We ran PBEsol calculations in Quantum ESPRESSO for 6 films with (11-20) faces that contain carbon. The table shows the resulting ionisation energy and electron affinity. All calculations start from structures relaxed with PBE.

| crystal | crystal structure | film | ionisation energy (eV) | electron affinity (eV) |
|---|---|---|---|---|
| Cs2PdC2(11-20) | P-3m1 | 11.5 Å | 2.263 | 1.10 |
| Li3LaSeC(11-20) | P3m1 | 4.0 Å | 2.975 | 2.45 |
| ZrSiC2(11-20) | R3m | 9.9 Å | 3.662 | 2.91 |
| TiSiC2(11-20) | R3m | 9.6 Å | 4.284 | 3.54 |
| Si2GeC(11-20) | P3m1 | 6.9 Å | 4.449 | 4.36 |
| In2CS(11-20) | R3m | 7.7 Å | 4.978 | 4.44 |

Of all entries, In2CS(11-20) has the highest ionisation energy, 4.978 eV. Cs2PdC2(11-20) has the lowest one, 2.263 eV. Ranking by electron affinity gives the same list as ranking by ionisation energy, with no exceptions.